## Calculated distance to the site's neighbours and change in volume per atom across point defects in crystals that contain lead

For 10 point defects in crystals that contain lead, the table gives the distance to the site's neighbours and change in volume per atom that UPET yields at the PET-OMat-S level.

| crystal | crystal structure | defect | mean distance to neighbours (Å) | change in volume (%) |
|---|---|---|---|---|
| Cu2PbO2 | C2/c | 25% Zn | 1.93 | 3.058 |
| Ba2TiPbO6 | Fm-3m | Ni-doped, cell of 40 atoms | 2.08 | -1.506 |
| Ti3PbO8 | Cmmm | Sc-doped, cell of 48 atoms | 2.12 | -0.803 |
| Al2PbS4 | Cccm | Ga-doped, cell of 28 atoms | 2.31 | 0.366 |
| PbTiO3 | P4mm | Si-doped, cell of 30 atoms | 2.41 | 5.132 |
| SnPbTeS | R3m | 14.3% Ga | 3.12 | -1.296 |
| SnPb3S4 | P4/mmm | 6.25% I | 3.23 | 3.125 |
| Pb6Te2Se3S | C2/m | 11.1% Cl | 3.26 | 1.046 |
| Au2Pb | cubic Laves | 12.5% Bi | 3.39 | 0.020 |
| Ca2Sn3Pb3 | P-4m2 | 25% Y | 3.41 | -0.566 |

At 3.41 Å, the distance to the site's neighbours of Ca2Sn3Pb3 with 25% Y exceeds that of every other crystal here, and at 1.93 Å, the distance to the site's neighbours of Cu2PbO2 with 25% Zn falls below all the rest. In this table, the change in volume per atom and the distance to the site's neighbours show no clear relation. The 4 crystals that contain oxygen have a mean distance to the site's neighbours of 2.14 Å, the others one of 3.12 Å.